The effective electron mass, elastic constant C11 and shear modulus of crystals of four elements

We look at 8 crystals of four elements in this table. The columns hold the effective electron mass, elastic constant C11 and shear modulus. Every value was calculated with GPAW using LDA.

| crystal | structure | electron mass (mₑ) | C11 (GPa) | shear modulus (GPa) |
|---|---|---|---|---|
| AlIn2AsP2 | I-4m2 | 0.1 | 130.38 | 35 |
| GaCu2BSe4 | I-4 | 0.1 | 128.59 | 41 |
| AlGaSbAs | P3m1 | 0.1 | 119.87 | 36 |
| Sr2ZrPbO6 | P4/mmm | 0.3 | 264.73 | 81 |
| NaAlSeS | R3m | 0.4 | 135.24 | 40 |
| ScAlInN3 | P3m1 | 0.5 | 433.96 | 136 |
| ScAlBi2O6 | R3 | 0.6 | 265.79 | 65 |
| Cs2NaBiF6 | Fm-3m | 1.3 | 85.37 | 22 |

Now compare shear modulus and elastic constant C11. Crystals with a higher shear modulus mostly have a higher elastic constant C11 as well. This is a tendency, not a strict rule. Not every pair follows the trend. For GaCu2BSe4 the shear modulus is 41 GPa and the elastic constant C11 is 128.59 GPa. For AlIn2AsP2 they are 35 GPa and 130.38 GPa. So GaCu2BSe4 has the higher shear modulus, but its elastic constant C11 is lower.